### Table of band gap and ionisation energy for films that contain boron

Below are 7 films that contain boron with their band gap and ionisation energy. The values come from PBEsol calculations run in SIESTA. Before these calculations, the structures had been relaxed with PBE.

| crystal | crystal structure | film | band gap (eV) | ionisation energy (eV) |
|---|---|---|---|---|
| NbBO4(110) | I4_1/amd | 8.9 Å | 2.55 | 7.74 |
| AlBN2(010) | Cm | 6.8 Å | 1.89 | 4.62 |
| LiBC(11-20) | P6_3/mmc | 4.1 Å | 0.22 | 3.74 |
| YInB2N4(010) | Cm | 7.2 Å | 1.13 | 4.21 |
| Al3B2As3P2(11-20) | R3m | 3.7 Å | 1.57 | 5.48 |
| BN(10-10) | wurtzite | 6.6 Å | 4.49 | 5.91 |
| InBPN(11-20) | R3m | 8.5 Å | 0.17 | 4.72 |

- The ionisation energy is highest for NbBO4(110), at 7.74 eV, and lowest for LiBC(11-20), at 3.74 eV.
- The ionisation energy mostly follows the band gap. A larger band gap usually comes with a higher ionisation energy.
- Not every crystal fits. YInB2N4(010) has the larger band gap (1.13 eV, against 0.17 eV for InBPN(11-20)) but the lower ionisation energy (4.21 eV, against 4.72 eV).